This entry records density of states near the Fermi level and Fermi velocity of 20 crystals of two elements. The values were calculated with PBE, using FLEUR. Before these calculations, the structures had been relaxed with PBEsol. The mean atomic mass came from the formula, not from the calculations.

```
crystal             DOS within 0.2 eV of the Fermi level (states/eV per atom)  mean atomic mass (u)  mean Fermi velocity (×10⁵ m/s)
Ta3W (P4/mmm)                                                           1.047                181.67                            5.71
AgIr3 (P4/mmm)                                                          0.749                171.13                            5.16
W2Mo (P-3m1)                                                            0.496                154.54                            7.95
TiTa3 (Cmmm)                                                            1.589                147.68                            3.46
NbW (P2_1/m)                                                            0.623                138.37                            6.50
CoPt (NiAs type)                                                        1.000                127.01                            3.68
LuPd3 (Cu3Au type)                                                      0.557                123.56                            4.18
InAg2 (R-3m)                                                            0.309                110.19                           11.56
GeSb (rock salt)                                                        0.486                 97.19                           14.54
CuRh (Pmmn)                                                             1.307                 83.23                            2.43
CoPd (WC type)                                                          0.996                 82.68                            3.40
Cu2Sn (I4/mmm)                                                          0.259                 81.93                           11.15
FePd (P-3m1)                                                            0.975                 81.13                            3.06
SiSn (rock salt)                                                        0.526                 73.40                           12.88
ZrSi (Cmmm)                                                             0.463                 59.65                            4.68
YSi2 (R-3m)                                                             0.429                 48.36                            5.54
ZnAl3 (Cu3Au type)                                                      0.364                 36.58                           14.43
CrN (rock salt)                                                         1.223                 33.00                            2.32
CaSi2 (I4/mmm)                                                          0.345                 32.08                            9.80
TiH (P4_2/mmc)                                                          0.563                 24.44                            2.53
```

A tendency showed between Fermi velocity and density of states near the Fermi level: as one rose, the other mostly fell. Ta3W and TiH did not fit the tendency. Ta3W had the higher Fermi velocity, 5.71 ×10⁵ m/s against 2.53 ×10⁵ m/s, and still the higher density of states near the Fermi level, 1.047 states/eV per atom against 0.563 states/eV per atom.